Computed maximum zone-centre phonon frequency without LO shift, elastic constant C44, transverse speed of sound and Poisson's ratio across crystals that contain yttrium

For 15 crystals that contain yttrium, the table gives maximum zone-centre phonon frequency without LO shift, elastic constant C44, transverse speed of sound and Poisson's ratio. The values come from PBE calculations that I run in VASP 6.6.1.

```
crystal     structure  max. phonon at Γ, no LO shift (cm⁻¹)  C44 (GPa)  transverse speed of sound (km/s)  Poisson's ratio
YSc2N3         I4/mmm                                 573.9        142                              5.32             0.19
YSc4N5           I4/m                                 553.7        151                              5.57             0.19
YN          rock salt                                 175.4        124                              4.57             0.20
YPbPSe         P4/mmm                                 177.2         23                              2.45             0.25
YIn4N5           I4/m                                 515.4        109                              3.45             0.25
YInN2        I4_1/amd                                 477.9        109                              3.62             0.26
Y3In2N5          R-3m                                 552.7         67                              3.50             0.28
YMg         CsCl type                                 221.6         39                              2.49             0.28
YAlN2            R-3m                                 609.2         98                              4.10             0.30
YInAg            I4mm                                 137.5         35                              1.89             0.32
YAg         CsCl type                                 117.5         34                              2.02             0.32
YGaN2           P-4m2                                 583.3         32                              2.61             0.37
YCdPd    half-Heusler                                 142.3         14                              1.64             0.38
YBiO4        I4_1/amd                                 660.2         44                              1.89             0.40
YZnAlPd         F-43m                                 208.5         12                              1.47             0.43
```

The mean Poisson's ratio is 0.26 among the crystals that contain nitrogen (there are 8) and 0.34 among the others. Crystals with a higher transverse speed of sound mostly have a lower Poisson's ratio, though not without exception. Against this tendency, YAlN2 has a higher transverse speed of sound than YPbPSe (4.10 km/s against 2.45 km/s) and yet a higher Poisson's ratio (0.30 against 0.25).